Electron affinity and band gap of films with (10-10) faces

This table gives electron affinity and band gap for 6 films with (10-10) faces. Calculations done in GPAW at the r2SCAN level.

```
crystal      crystal structure              film  electron affinity (eV)  band gap (eV)
GaSb(10-10)           wurtzite            14.9 Å                     4.0           0.67
Ge(10-10)             P6_3/mmc   3.5 Å, H-capped                     3.1           1.90
SiGe(10-10)           wurtzite  10.1 Å, H-capped                     3.5           1.05
HgSe(10-10)             P3_121            13.5 Å                     4.7           1.37
SiC(10-10)            wurtzite   8.0 Å, H-capped                     1.8           3.40
InSb(10-10)           wurtzite             4.0 Å                     3.6           1.42
```

The band gap of SiC(10-10) is the largest here, 3.40 eV. That of GaSb(10-10) is the smallest, 0.67 eV. Crystals with a larger electron affinity mostly have a smaller band gap. Not without exceptions. One case that does not fit: HgSe(10-10) against GaSb(10-10). The electron affinity of HgSe(10-10) is larger (4.7 eV against 4.0 eV). Its band gap is larger (1.37 eV against 0.67 eV).